Below are 7 crystals that contain sulfur with their maximum zone-centre phonon frequency without LO shift, density and mean nearest-neighbour distance, all computed with PET-OMat-S+D3(BJ) using UPET.

```
crystal               max. phonon at Γ, no LO shift (cm⁻¹)  density (g/cm³)  mean nearest-neighbour distance (Å)
AlS (P6_3/mmc)                                       498.2              2.3                               2.3117
Mg3Se2S (P-6m2)                                      371.7              3.8                               2.6642
NaNdS2 (R-3m)                                        266.8              4.1                               2.8468
ZnIn2S4 (P6_3mc)                                     368.0              4.4                               2.4437
SnS2 (P6_3mc)                                        357.6              4.5                               2.5813
AlAgSeS (I2_12_12_1)                                 432.6              4.6                               2.3620
Sb2As2Te3S3 (Cm)                                     251.4              5.7                               2.6688
```

AlS has the highest maximum zone-centre phonon frequency without LO shift in the table (498.2 cm⁻¹), and Sb2As2Te3S3 has the lowest maximum zone-centre phonon frequency without LO shift (251.4 cm⁻¹). A larger mean nearest-neighbour distance generally goes with a lower maximum zone-centre phonon frequency without LO shift here, though not in every case. The tendency fails for Mg3Se2S compared with ZnIn2S4. Its mean nearest-neighbour distance is larger (2.6642 Å against 2.4437 Å), but its maximum zone-centre phonon frequency without LO shift is higher (371.7 cm⁻¹ against 368.0 cm⁻¹). Although Mg3Se2S and Sb2As2Te3S3 almost match in mean nearest-neighbour distance, at 2.6642 Å and 2.6688 Å, their maximum zone-centre phonon frequencies without LO shift differ clearly, at 371.7 cm⁻¹ and 251.4 cm⁻¹.